Films with (110) faces that contain cadmium: calculated work function and density of states near the Fermi level

The following table gives the work function and density of states near the Fermi level for 14 films with (110) faces that contain cadmium. These values come from PBEsol calculations carried out in VASP.

```json
[
  {"crystal": "La2CdHg(110)", "crystal structure": "–", "film": "11 Å, Hg at the surface", "work function (eV)": 3.000, "DOS within 0.2 eV of the Fermi level (states/eV per atom)": 1.13},
  {"crystal": "SrCaCd2(110)", "crystal structure": "–", "film": "11 Å, Ca at the surface", "work function (eV)": 3.041, "DOS within 0.2 eV of the Fermi level (states/eV per atom)": 0.85},
  {"crystal": "CaLa2YCd4(110)", "crystal structure": "–", "film": "11 Å, Y at the surface", "work function (eV)": 3.390, "DOS within 0.2 eV of the Fermi level (states/eV per atom)": 1.01},
  {"crystal": "LiHf2Cd(110)", "crystal structure": "–", "film": "9 Å, Li at the surface", "work function (eV)": 3.492, "DOS within 0.2 eV of the Fermi level (states/eV per atom)": 1.07},
  {"crystal": "HfCd(110)", "crystal structure": "–", "film": "9 Å, Cd at the surface", "work function (eV)": 3.816, "DOS within 0.2 eV of the Fermi level (states/eV per atom)": 0.79},
  {"crystal": "Hf2GaCd(110)", "crystal structure": "–", "film": "9 Å, Ga at the surface", "work function (eV)": 3.922, "DOS within 0.2 eV of the Fermi level (states/eV per atom)": 0.88},
  {"crystal": "Mn3Cd2Te5(110)", "crystal structure": "–", "film": "10 Å, Cd at the surface", "work function (eV)": 3.933, "DOS within 0.2 eV of the Fermi level (states/eV per atom)": 0.55},
  {"crystal": "In4CdAu(110)", "crystal structure": "–", "film": "9 Å, Cd at the surface", "work function (eV)": 4.109, "DOS within 0.2 eV of the Fermi level (states/eV per atom)": 0.44},
  {"crystal": "Cd3Ag5Au(110)", "crystal structure": "–", "film": "12 Å, Cd at the surface", "work function (eV)": 4.198, "DOS within 0.2 eV of the Fermi level (states/eV per atom)": 0.31},
  {"crystal": "LiZn2CdPt4(110)", "crystal structure": "–", "film": "8 Å, Li at the surface", "work function (eV)": 4.428, "DOS within 0.2 eV of the Fermi level (states/eV per atom)": 0.42},
  {"crystal": "BeCdOs4Si2(110)", "crystal structure": "–", "film": "8 Å, Cd at the surface", "work function (eV)": 4.467, "DOS within 0.2 eV of the Fermi level (states/eV per atom)": 0.74},
  {"crystal": "MgCdAu2(110)", "crystal structure": "–", "film": "9 Å, Cd at the surface", "work function (eV)": 4.517, "DOS within 0.2 eV of the Fermi level (states/eV per atom)": 0.33},
  {"crystal": "CdCoNiGe(110)", "crystal structure": "P4mm", "film": "6.0 Å", "work function (eV)": 4.588, "DOS within 0.2 eV of the Fermi level (states/eV per atom)": 0.83},
  {"crystal": "Zn2CdAgPt4(110)", "crystal structure": "–", "film": "8 Å, Ag at the surface", "work function (eV)": 4.964, "DOS within 0.2 eV of the Fermi level (states/eV per atom)": 0.39}
]
```

The density of states near the Fermi level is highest for La2CdHg(110) (1.13 states/eV per atom) and lowest for Cd3Ag5Au(110) (0.31 states/eV per atom). A larger work function is, in most cases, accompanied by a lower density of states near the Fermi level.

Compared with In4CdAu(110), CdCoNiGe(110) has a larger work function (4.588 eV against 4.109 eV) but a higher density of states near the Fermi level (0.83 states/eV per atom against 0.44 states/eV per atom), contrary to the trend. Separating the 3 crystals that contain gold from the rest gives a mean density of states near the Fermi level of 0.36 states/eV per atom for this group and 0.79 states/eV per atom for the remainder.